**Calculated bulk modulus, transverse speed of sound and formation energy for crystals of three elements**

The table lists 12 crystals of three elements with their bulk modulus, transverse speed of sound and formation energy. We calculated these values with SevenNet-l3i5, using SevenNet.

| crystal | structure | bulk modulus (GPa) | transverse speed of sound (km/s) | formation energy (eV/atom) |
|---|---|---|---|---|
| MgSc2O4 | R3m | 142 | 4.121 | -3.203 |
| Y3GaO6 | R3 | 139 | 3.261 | -3.031 |
| Mg4CdO5 | I4/mmm | 151 | 4.190 | -2.286 |
| Sr2NF | Fd-3m | 53 | 2.694 | -1.899 |
| Ta3Al3N8 | Pm | 107 | 2.543 | -1.122 |
| Ni5SiAs | P4/mmm | 172 | 2.699 | -0.369 |
| Sn2Te3Se | R-3m | 20 | 1.145 | -0.139 |
| CoNiPt2 | Pmmm | 220 | 2.411 | -0.116 |
| FeCo4Ni3 | P-6m2 | 188 | 2.881 | -0.039 |
| CrMoC2 | Pmm2 | 401 | 4.744 | -0.016 |
| Cr6FeNi | Pm-3 | 237 | 2.975 | -0.004 |
| PtRhRu2 | I4/mmm | 280 | 2.510 | 0.043 |

A higher bulk modulus usually goes with a higher formation energy in this set. MgSc2O4 and Sn2Te3Se form an exception. MgSc2O4 leads in bulk modulus, with 142 GPa against 20 GPa. Its formation energy is lower nonetheless, with -3.203 eV/atom against -0.139 eV/atom. At 401 GPa, CrMoC2 shows the highest bulk modulus of the set. Sn2Te3Se shows the lowest, with 20 GPa.